Computed data for crystals with the bcc structure: Fermi velocity and density

For 7 crystals with the bcc structure, the table gives the Fermi velocity and density as calculated with LAK in VASP.

| crystal | mean Fermi velocity (×10⁵ m/s) | density (g/cm³) |
|---|---|---|
| K | 9.1 | 0.884 |
| Mo | 8.2 | 9.758 |
| Ta | 5.9 | 15.806 |
| Nb | 5.6 | 8.120 |
| Ru | 3.7 | 11.521 |
| Hf | 3.5 | 12.616 |
| Sr | 3.1 | 2.583 |

Across the table, the density gives no clear indication of the Fermi velocity. Of all entries, Ta has the highest density and K the lowest density, with 15.806 g/cm³ and 0.884 g/cm³.